### Density of states near the Fermi level and distance to the site's neighbours calculated for point defects in crystals that contain nickel

The following table contains calculated values of density of states near the Fermi level and distance to the site's neighbours for 20 point defects in crystals that contain nickel. The calculations were carried out in VASP 6.6.1 with PBE.

| crystal | crystal structure | defect | DOS within 0.4 eV of the Fermi level (states/eV per atom) | mean distance to neighbours (Å) |
|---|---|---|---|---|
| Co2Ni9Pt | P4/mmm | 11.1% Cu | 1.45 | 2.513 |
| NiPd | P-3m1 | 16.7% Cu | 1.42 | 2.628 |
| ZrNi2 | cubic Laves | Hf-doped, cell of 24 atoms | 1.03 | 2.912 |
| NiMoSi | half-Heusler | As-doped, cell of 24 atoms | 0.99 | 2.462 |
| GaNi3 | Cu3Au type | Sn-doped, cell of 32 atoms | 0.90 | 2.604 |
| FeNi | P4mm | 6.25% Al | 0.89 | 2.546 |
| FeNi3 | Cu3Au type | Mn-doped, cell of 32 atoms | 0.85 | 2.525 |
| Fe3Ni2 | P4/mmm | 25% Pt | 0.85 | 2.656 |
| TiZnNiCu | P4mm | 25% Fe | 0.75 | 2.743 |
| CrNiAs | P-62m | Zn-doped, cell of 27 atoms | 0.64 | 2.476 |
| Ni5Te8 | P-3m1 | 6.25% I | 0.63 | 2.713 |
| Ni2CuSn | Amm2 | Pb-doped, cell of 32 atoms | 0.62 | 2.731 |
| Al3Ni | R-3m | 16.7% Cd | 0.44 | 2.762 |
| Ni5Pt2IrSi4 | P3m1 | 6.67% Ag | 0.43 | 2.696 |
| Co3NiSi8 | Pmmm | Fe-doped, cell of 24 atoms | 0.33 | 2.314 |
| CoNiSi4 | Pmmn | Mn-doped, cell of 24 atoms | 0.31 | 2.326 |
| NiRuSi4 | Cmmm | Pt-doped, +3% biaxial strain in the (110) plane, cell of 24 atoms | 0.28 | 2.526 |
| NiSi2 | fluorite | Mn-doped, cell of 24 atoms | 0.27 | 2.309 |
| CoNi2RuSi8 | P4/mmm | Au-doped, cell of 24 atoms | 0.27 | 2.554 |
| Ni3Pd3Si2Ge | P-6 | As-doped, cell of 27 atoms | 0.26 | 2.543 |

The lowest density of states near the Fermi level in this set, 0.26 states/eV per atom, belongs to As-doped Ni3Pd3Si2Ge, and the highest density of states near the Fermi level, 1.45 states/eV per atom, belongs to Co2Ni9Pt with 11.1% Cu. A clear link between density of states near the Fermi level and distance to the site's neighbours is not apparent in this set of crystals. The 8 crystals that contain silicon have a mean density of states near the Fermi level of 0.39 states/eV per atom. For the others, a mean of 0.87 states/eV per atom is found.